# Crystals that contain lanthanum: shear modulus and mean nearest-neighbour distance

The table below gives the shear modulus and mean nearest-neighbour distance of 17 crystals that contain lanthanum, calculated with SevenNet-0 in SevenNet 0.13.0.

| crystal | structure | shear modulus (GPa) | mean nearest-neighbour distance (Å) |
|---|---|---|---|
| LaFeS3 | cubic perovskite | 20 | 2.445 |
| La2YScO6 | P-3m1 | 19 | 2.302 |
| La2AlGaO6 | C2/m | 51 | 2.029 |
| La2RuBiO6 | R3 | 19 | 2.194 |
| LiLa3In4 | I4mm | 9 | 3.198 |
| LaCrO3 | P6_3/mmc | 43 | 2.086 |
| LaYSc2O6 | R3 | 55 | 2.159 |
| La2SiGeO7 | Cm | 35 | 1.825 |
| LaY | P3m1 | 5 | 3.617 |
| LaZnGa | P-6m2 | 10 | 2.849 |
| La2SnPbO6 | R-3 | 35 | 2.209 |
| LaPbO | P4/nmm | 15 | 2.660 |
| CaLaBi | I4/mmm | 13 | 3.263 |
| La2NiSiO6 | P4/mmm | 83 | 1.998 |
| Cs2LiLaF6 | Fm-3m | 9 | 2.434 |
| LaMnCoSi2 | I-4m2 | 39 | 2.501 |
| LaScTa2O8 | Cm | 48 | 1.995 |

Of all the crystals listed, LaY has the largest mean nearest-neighbour distance (3.617 Å) and La2SiGeO7 the smallest (1.825 Å). Compare shear modulus and mean nearest-neighbour distance and you find that the higher the shear modulus, the smaller the mean nearest-neighbour distance, in most but not all cases. LaYSc2O6 and La2SiGeO7 run against this: LaYSc2O6 has the higher shear modulus (55 GPa against 35 GPa), yet its mean nearest-neighbour distance is larger (2.159 Å against 1.825 Å).